Listed here are 7 point defects in crystals that contain strontium with their distance to the site's neighbours, gap between filled and empty levels and change in volume per atom. The values come from calculations with r2SCAN, run in the unnamed code.

| crystal | crystal structure | defect | mean distance to neighbours (Å) | gap between filled and empty levels (eV) | change in volume (%) |
|---|---|---|---|---|---|
| Sr4SnO6 | R-3c | Bi-doped, cell of 44 atoms | 2.248 | 0.46 | 1.73 |
| Sr2GeO4 | Ama2 | Ba-doped, cell of 28 atoms | 2.545 | 4.02 | 2.04 |
| Sr3Ti2O7 | I4/mmm | P-doped, cell of 48 atoms | 2.341 | 0.80 | 3.44 |
| SrWO4 | I4_1/a | N-doped, cell of 24 atoms | 1.854 | 1.14 | 0.81 |
| SrSc2O4 | Cmcm | Pb-doped, cell of 42 atoms | 2.331 | 0.27 | 2.25 |
| SrSnS3 | Pnma | Pb-doped, cell of 40 atoms | 2.682 | 0.56 | 0.57 |
| Sr2ScBiO6 | R-3 | Lu-doped, cell of 40 atoms | 2.288 | 0.00 | 0.71 |

Sorting the table by gap between filled and empty levels does not bring the changes in volume per atom into any clear order.